### Table of effective hole mass and minimum direct gap for crystals of three elements

For 7 crystals of three elements, the table gives the effective hole mass and minimum direct gap as calculated with WC in GPAW. Relaxation of the crystal structures had been done with PBE+D3(BJ) before the present calculations. Unlike the other columns, the mean atomic mass is taken from the formula, not from the calculations.

| crystal | hole mass (mₑ) | minimum direct gap (eV) | mean atomic mass (u) |
|---|---|---|---|
| NbS2Cl2 (C2/m) | 2.17 | 1.335 | 46 |
| Mo4SeS7 (Cm) | 0.75 | 1.347 | 57 |
| W4TeS7 (Cm) | 0.74 | 1.476 | 91 |
| WMo3S8 (P-6m2) | 0.71 | 1.565 | 61 |
| MoSeS (R3m) | 0.77 | 1.653 | 69 |
| HfAsI (P3m1) | 1.02 | 1.694 | 127 |
| WSeS (P-3m1) | 0.75 | 1.703 | 98 |

The largest minimum direct gap in the table belongs to WSeS, the smallest minimum direct gap to NbS2Cl2. In most cases, where the mean atomic mass is higher, the minimum direct gap is larger too. W4TeS7 and WMo3S8 depart from this pattern. The mean atomic mass is higher for W4TeS7 (91 u) than for WMo3S8 (61 u), yet the minimum direct gap of W4TeS7, at 1.476 eV, is smaller than the 1.565 eV found for WMo3S8.